# Crystals of space group R3m: mean nearest-neighbour distance, shear modulus and density

This page collects calculated mean nearest-neighbour distance, shear modulus and density for 19 crystals of space group R3m. The calculations were carried out in UPET at the PET-MAD-S 1.6 level.

```json
[
  {"crystal": "CdCu4S5", "mean nearest-neighbour distance (Å)": 2.28, "shear modulus (GPa)": 19, "density (g/cm³)": 4.7},
  {"crystal": "InBBiAs", "mean nearest-neighbour distance (Å)": 2.29, "shear modulus (GPa)": 36, "density (g/cm³)": 6.9},
  {"crystal": "InTlPN", "mean nearest-neighbour distance (Å)": 2.33, "shear modulus (GPa)": 31, "density (g/cm³)": 7.2},
  {"crystal": "Zn7Se3S4", "mean nearest-neighbour distance (Å)": 2.36, "shear modulus (GPa)": 32, "density (g/cm³)": 4.7},
  {"crystal": "InCuSeS", "mean nearest-neighbour distance (Å)": 2.41, "shear modulus (GPa)": 20, "density (g/cm³)": 5.3},
  {"crystal": "Ge5Sn4C", "mean nearest-neighbour distance (Å)": 2.43, "shear modulus (GPa)": 20, "density (g/cm³)": 5.5},
  {"crystal": "Si6GeSn3", "mean nearest-neighbour distance (Å)": 2.45, "shear modulus (GPa)": 37, "density (g/cm³)": 4.0},
  {"crystal": "Zn5Te2Se2S", "mean nearest-neighbour distance (Å)": 2.46, "shear modulus (GPa)": 28, "density (g/cm³)": 5.3},
  {"crystal": "SiGe3Sn", "mean nearest-neighbour distance (Å)": 2.47, "shear modulus (GPa)": 34, "density (g/cm³)": 4.9},
  {"crystal": "Cd3Hg2SeS4", "mean nearest-neighbour distance (Å)": 2.57, "shear modulus (GPa)": 14, "density (g/cm³)": 6.0},
  {"crystal": "Hg5Se4S", "mean nearest-neighbour distance (Å)": 2.65, "shear modulus (GPa)": 13, "density (g/cm³)": 7.7},
  {"crystal": "MgZn3HgTe5", "mean nearest-neighbour distance (Å)": 2.68, "shear modulus (GPa)": 19, "density (g/cm³)": 5.7},
  {"crystal": "ZnHg3Te3Se", "mean nearest-neighbour distance (Å)": 2.70, "shear modulus (GPa)": 11, "density (g/cm³)": 7.3},
  {"crystal": "GaInSe2", "mean nearest-neighbour distance (Å)": 2.79, "shear modulus (GPa)": 16, "density (g/cm³)": 5.6},
  {"crystal": "CdPbTeSe", "mean nearest-neighbour distance (Å)": 2.99, "shear modulus (GPa)": 18, "density (g/cm³)": 7.6},
  {"crystal": "Ge2BiSb3Te8", "mean nearest-neighbour distance (Å)": 3.01, "shear modulus (GPa)": 14, "density (g/cm³)": 6.8},
  {"crystal": "RbK2Au3Sb2", "mean nearest-neighbour distance (Å)": 3.05, "shear modulus (GPa)": 8, "density (g/cm³)": 6.5},
  {"crystal": "Tl3SbTe3", "mean nearest-neighbour distance (Å)": 3.05, "shear modulus (GPa)": 5, "density (g/cm³)": 7.1},
  {"crystal": "TlBiTeSe", "mean nearest-neighbour distance (Å)": 3.09, "shear modulus (GPa)": 16, "density (g/cm³)": 7.8}
]
```

The shear modulus of Si6GeSn3, 37 GPa, is the highest value in the table. At the other end, 5 GPa is obtained for Tl3SbTe3. Shear modulus and mean nearest-neighbour distance tend to run in opposite directions: where the shear modulus is higher, the mean nearest-neighbour distance is mostly smaller. This does not hold for every pair. SiGe3Sn has a higher shear modulus than CdCu4S5 (34 GPa against 19 GPa), but a larger mean nearest-neighbour distance (2.47 Å against 2.28 Å). A further exception is seen for TlBiTeSe and ZnHg3Te3Se, where TlBiTeSe has the higher shear modulus (16 GPa vs. 11 GPa) while its mean nearest-neighbour distance, 3.09 Å, is larger than that of ZnHg3Te3Se, 2.70 Å.